The table below lists the density and volume per atom of 6 crystals of space group Fmm2 that contain ruthenium, calculated with PET-OMat-S in UPET. For clarity, the mean atomic mass is derived from the formula and is not a calculated result.

| crystal | mean atomic mass (u) | density (g/cm³) | volume per atom (Å³) |
|---|---|---|---|
| PtRu7 | 113 | 13.4 | 13.958 |
| Ru | 101 | 12.0 | 13.933 |
| Ni3IrRu4 | 97 | 12.4 | 12.898 |
| NiCuRu | 74 | 9.9 | 12.532 |
| La3Fe4Ru4B6 | 65 | 8.2 | 13.198 |
| Fe2NiRuB2 | 49 | 8.4 | 9.654 |

The largest volume per atom in the table belongs to PtRu7 (13.958 Å³), and the smallest to Fe2NiRuB2 (9.654 Å³). On the whole, the volume per atom follows the mean atomic mass: where the mean atomic mass is higher, the volume per atom is usually larger too. This does not hold for Ni3IrRu4 and La3Fe4Ru4B6. Although the mean atomic mass of Ni3IrRu4 is higher (97 u compared with 65 u), its volume per atom is smaller (12.898 Å³ compared with 13.198 Å³). The 3 crystals that contain nickel have a mean volume per atom of 11.695 Å³, against 13.696 Å³ for the others.